### Calculated substitution energy and maximum atomic spin moment of silicon-doped crystals that contain phosphorus

Below are calculated substitution energy and maximum atomic spin moment for 6 silicon-doped crystals that contain phosphorus. The method throughout is PBE, and the code is VASP.

| crystal | crystal structure | defect | substitution energy (eV) | max. spin moment of an atom (μB) |
|---|---|---|---|---|
| CsPH2O4 | P2_1/m | Si-doped, cell of 32 atoms | 0.83 | 0.146 |
| Cs2TiPS | Pmmm | Si-doped, cell of 25 atoms | 1.24 | 0.976 |
| BP | – | Si-doped, sheet, cell of 32 atoms | 1.69 | 0.145 |
| BPO4 | I-4 | Si-doped, cell of 30 atoms | 1.18 | 0.167 |
| Li3PO4 | Pmn2_1 | Si-doped, cell of 32 atoms | 1.94 | 0.186 |
| LiP5 | Pna2_1 | Si-doped, cell of 24 atoms | 1.34 | 0.203 |

Plotting the substitution energy against the maximum atomic spin moment for this set gives no clear pattern. Averaged over the 3 crystals that contain oxygen, the maximum atomic spin moment is 0.166 μB, compared with 0.441 μB for the remaining ones. The largest maximum atomic spin moment belongs to Si-doped Cs2TiPS, with 0.976 μB, and the smallest maximum atomic spin moment to Si-doped BP, with 0.145 μB. Si-doped CsPH2O4 and Si-doped BP have nearly the same maximum atomic spin moment, 0.146 μB and 0.145 μB, but clearly different values of the substitution energy, 0.83 eV and 1.69 eV. We treat the defects as neutral, and the defect energies are given for exchange of atoms with the pure elements.